The table below lists distance to the site's neighbours and change in volume per atom for 10 point defects in crystals that contain germanium. All values were calculated with PET-OMAD-S in UPET.

| crystal | crystal structure | defect | mean distance to neighbours (Å) | change in volume (%) |
|---|---|---|---|---|
| Ge2SiN4 | Pm | 16.7% Sb | 1.9870 | 2.20 |
| Si3GeO8 | Cmmm | 8.33% Sb | 1.9492 | 2.88 |
| TiSiGe | F222 | 8.33% Nb | 2.7317 | 0.28 |
| Si5GeC4 | Cm | 25% N | 1.9186 | -0.70 |
| Ge | R-3 | 3.12% Sn | 2.6714 | 1.61 |
| SiGeC | C2/m | 8.33% Ga | 1.9947 | 0.11 |
| HgGeSb2 | R3m | 25% Si | 2.5099 | -9.42 |
| Ge3Sn5 | P-43m | As-doped, cell of 32 atoms | 2.7165 | 0.44 |
| SiGe2Sn | P-4m2 | 6.25% Sb | 2.7144 | 1.65 |
| RbLaGe2O6 | P4/mmm | 8.33% N | 1.9387 | 0.64 |

The distance to the site's neighbours does not follow the change in volume per atom in any obvious way here. The change in volume per atom ranges from -9.42 % for HgGeSb2 with 25% Si to 2.88 % for Si3GeO8 with 8.33% Sb.